### Computed heat capacity at 300 K, shear modulus and Grüneisen parameter in crystals of space group Fm-3m

The table lists the heat capacity at 300 K, shear modulus and Grüneisen parameter of 8 crystals of space group Fm-3m, calculated with PBEsol in VASP.

```
crystal	isobaric heat capacity at 300 K (J/(K·mol of atoms))	shear modulus (GPa)	Grüneisen parameter at 300 K
TaNb3	25.2	43.78	1.713
Ba2NbAlO6	20.0	104.39	1.701
Mg2RuH6	13.2	56.62	1.901
NaLi3	24.6	3.79	0.974
Ba2RuH6	13.1	21.15	1.328
Ba2ZrTiO6	21.0	105.40	1.794
W3Mo	24.0	150.23	1.704
NbVIr6	24.3	231.06	2.399
```

- The shear modulus ranges from 3.79 GPa for NaLi3 to 231.06 GPa for NbVIr6.
- On the whole, the Grüneisen parameter and the shear modulus rise together: where the Grüneisen parameter is larger, the shear modulus is mostly higher too.
- Mg2RuH6 and W3Mo go against this tendency. The Grüneisen parameter of Mg2RuH6 is larger (1.901 against 1.704), while its shear modulus is lower: 56.62 GPa against 150.23 GPa.
- Although their Grüneisen parameter is almost identical, at 1.713 for TaNb3 and 1.704 for W3Mo, the two differ clearly in shear modulus, with 43.78 GPa and 150.23 GPa.